## Ionisation energy and minimum direct gap of films with (001) faces

This table holds ionisation energy and minimum direct gap for 7 films with (001) faces. The values come from SCAN calculations run in VASP.

| crystal | crystal structure | film | ionisation energy (eV) | minimum direct gap (eV) |
|---|---|---|---|---|
| Ge2PbSe3(001) | – | 9 Å, Ge at the surface | 5.36 | 0.7 |
| Mg2PbSe3(001) | – | 9 Å, Mg at the surface | 5.19 | 1.2 |
| MgO(001) | rock salt | 6.4 Å | 5.47 | 4.1 |
| SnSe(001) | rock salt | 9.0 Å | 4.18 | 0.4 |
| PbSe(001) | rock salt | 15.4 Å | 4.63 | 0.9 |
| MgS(001) | rock salt | 7.8 Å | 5.79 | 4.0 |
| Sn2PbSe3(001) | – | 9 Å, Sn at the surface | 4.32 | 0.4 |

- There is a tendency for the ionisation energy to be higher in crystals whose minimum direct gap is larger.
- Mg2PbSe3(001) and Ge2PbSe3(001) go against this. The minimum direct gap is 1.2 eV for Mg2PbSe3(001) and 0.7 eV for Ge2PbSe3(001), while the ionisation energy is 5.19 eV for Mg2PbSe3(001) and 5.36 eV for Ge2PbSe3(001), so Mg2PbSe3(001) has the lower ionisation energy despite its larger minimum direct gap.
- For the ionisation energy, the two ends of the table are SnSe(001) at 4.18 eV and MgS(001) at 5.79 eV.
- Of the crystals in the table, 3 contain magnesium. Their mean ionisation energy is 5.48 eV, and that of the others is 4.62 eV.